Below are 7 vanadium-doped crystals with their substitution energy and density of states near the Fermi level. Each value was calculated in Quantum ESPRESSO with PBEsol.

| crystal | crystal structure | defect | substitution energy (eV) | DOS within 0.4 eV of the Fermi level (states/eV per atom) |
|---|---|---|---|---|
| NbC | rock salt | V-doped, cell of 32 atoms | 0.630 | 0.38 |
| ScTaN2 | P6_3/mmc | V-doped, cell of 32 atoms | 2.925 | 0.14 |
| RhIrO4 | Cmmm | V-doped, cell of 24 atoms | −4.539 | 0.48 |
| ZrHfN2 | P-6m2 | V-doped, cell of 36 atoms | 2.199 | 0.28 |
| Si6Ge5C | P3m1 | V-doped, cell of 36 atoms | 2.618 | 0.16 |
| Ru | fcc | V-doped, cell of 27 atoms | −0.403 | 1.08 |
| ZrHfMo4 | F-43m | V-doped, cell of 24 atoms | 1.569 | 0.64 |

The substitution energy is highest for V-doped ScTaN2 and lowest for V-doped RhIrO4. The values are 2.925 eV and −4.539 eV. In most cases, the density of states near the Fermi level is lower where the substitution energy is higher. This is a tendency, not a rule. Compare V-doped Ru and V-doped RhIrO4. V-doped Ru has the higher substitution energy, −0.403 eV against −4.539 eV. But its density of states near the Fermi level is higher, 1.08 states/eV per atom against 0.48 states/eV per atom. The defects are neutral. Their energies are for atoms exchanged with the pure elements.